**Crystals that contain hafnium: calculated formation energy and volume per atom**

For 14 crystals that contain hafnium, the table gives the formation energy and volume per atom. These values come from calculations with MACE-MPA-0, carried out in MACE. The mean atomic mass in the table is taken from the formula rather than from the calculations.

| crystal | mean atomic mass (u) | formation energy (eV/atom) | volume per atom (Å³) |
|---|---|---|---|
| Hf2TiSiO8 (I-4m2) | 46.7 | -3.361 | 11.738 |
| ZrHf2CN2 (C2) | 81.4 | -1.588 | 12.040 |
| SrHfRuPbO6 (Pmmm) | 67.0 | -2.294 | 13.507 |
| ZrHfNi8As4 (Cmmm) | 74.2 | -0.526 | 13.536 |
| NaHf2AlO6 (P4/mmm) | 50.3 | -2.546 | 13.540 |
| HfCoSi4 (Amm2) | 58.3 | -0.245 | 14.097 |
| Ca2ZrHfO6 (P4/mmm) | 44.6 | -3.313 | 14.112 |
| CaHfO3 (P4mm) | 53.3 | -3.451 | 14.131 |
| HfMoSi4 (P4/mmm) | 64.5 | -0.455 | 14.355 |
| BaCaZrHfO6 (F-43m) | 54.3 | -3.378 | 14.622 |
| MgHf2IN3 (P4/mmm) | 78.6 | -1.308 | 15.612 |
| HfS2O6 (Pa-3) | 37.6 | -2.086 | 16.609 |
| HfV3Se8 (P1) | 80.3 | -0.641 | 20.595 |
| NaLaHf2Se6 (Amm2) | 99.3 | -1.312 | 28.257 |

The volume per atom spans from 11.738 Å³ for Hf2TiSiO8 up to 28.257 Å³ for NaLaHf2Se6. We see no systematic link between the formation energy and the volume per atom among these crystals. By formation energy alone, MgHf2IN3 (-1.308 eV/atom) and NaLaHf2Se6 (-1.312 eV/atom) are hard to tell apart. Their volumes per atom, 15.612 Å³ and 28.257 Å³, are clearly different.